### Crystals of space group Pmm2 that contain arsenic: volume per atom and minimum direct gap from calculation

The table lists the calculated volume per atom and minimum direct gap of 17 crystals of space group Pmm2 that contain arsenic, obtained at the PBEsol level with VASP.

| crystal | volume per atom (Å³) | minimum direct gap (eV) |
|---|---|---|
| Al2In2As3P | 24.697 | 0.84 |
| Al4Sb2AsP | 25.268 | 0.56 |
| Al2In2Sb3As | 30.128 | 0.32 |
| Ga8SbAs6P | 23.014 | 0.31 |
| AuSn2AsO6 | 13.138 | 0.64 |
| Al3GaAs3P | 22.207 | 1.34 |
| Al3InAs4 | 24.106 | 1.17 |
| CaMgAsI | 35.749 | 1.31 |
| Ca3AsP | 31.508 | 1.38 |
| AlIn5As4P2 | 26.261 | 0.19 |
| BaCaAsI | 46.191 | 0.94 |
| In3AsP2 | 26.303 | 0.20 |
| Ga3As2P | 21.769 | 0.81 |
| Al6Sb3AsP2 | 24.981 | 0.77 |
| Ga5BAs6 | 20.997 | 0.51 |
| Al3BAs2P2 | 19.220 | 0.57 |
| AlGa5As4P2 | 21.820 | 1.04 |

There was no obvious pattern connecting the volume per atom to the minimum direct gap in this set. Among the 3 crystals that contain calcium, the minimum direct gap averaged 1.21 eV, against 0.66 eV among the rest.